The following lattice parameter a, band gap and formation energy of 10 crystals of space group Fmmm that contain selenium come from calculations I ran in VASP with PBEsol.

```
crystal         a (Å)  band gap (eV)  formation energy (eV/atom)
Cd2SnPb5Te6Se2   8.82            0.0                      −0.357
BaTeSe           8.81            0.3                      −1.232
Cd2Sn5PbTe6Se2   8.72            0.0                      −0.322
SnPb3TeSe2S      8.61            0.0                      −0.456
Mg2SeS           7.51            2.0                      −1.367
GaTlTeSe         6.60            0.2                      −0.419
Rb2Pt3Se4        6.57            0.9                      −0.652
GaInTeSe         6.51            0.0                      −0.352
Pd2SeO           6.51            0.0                      −0.230
GaTlSeS          6.29            0.3                      −0.566
```

At the top end of formation energy is Pd2SeO with −0.230 eV/atom. At the bottom end is Mg2SeS with −1.367 eV/atom. Crystals with a higher formation energy mostly have a smaller band gap. GaTlTeSe goes against this. Its formation energy is higher than that of SnPb3TeSe2S (−0.419 eV/atom against −0.456 eV/atom), yet its band gap is larger (0.2 eV against 0.0 eV).